Below you will find 8 crystals that contain yttrium, together with their density of states near the Fermi level and mean nearest-neighbour distance. These numbers were calculated using GPAW and PBEsol. The mean atomic mass in the table is not a result of the calculations. It follows directly from the chemical formula.

```
crystal,structure,mean atomic mass (u),DOS within 0.2 eV of the Fermi level (states/eV per atom),mean nearest-neighbour distance (Å)
YGaFe3Bi,P-6m2,89,0.9,2.59
Y2Al3As2,C2/m,58,0.3,2.73
YH3,Fm-3m,23,0.1,2.20
Y2InPdSi4,P4/mmm,64,0.5,2.88
LuYTl6,P4/mmm,186,0.4,3.27
LuYHg6,R-3m,183,0.4,3.03
Y2AgAuSb4,P-4m2,121,0.3,2.97
YMg3Si2,P6/mmm,36,0.5,2.80
```

- Of the crystals in the table, LuYTl6 has the largest mean nearest-neighbour distance, at 3.27 Å, and YH3 has the smallest, at 2.20 Å.
- As a rule, crystals with a larger mean nearest-neighbour distance also have a higher mean atomic mass, though there are exceptions.
- Compare YMg3Si2 with YGaFe3Bi. Although YMg3Si2 has the larger mean nearest-neighbour distance of the two (2.80 Å and 2.59 Å), its mean atomic mass of 36 u is lower than the 89 u of YGaFe3Bi.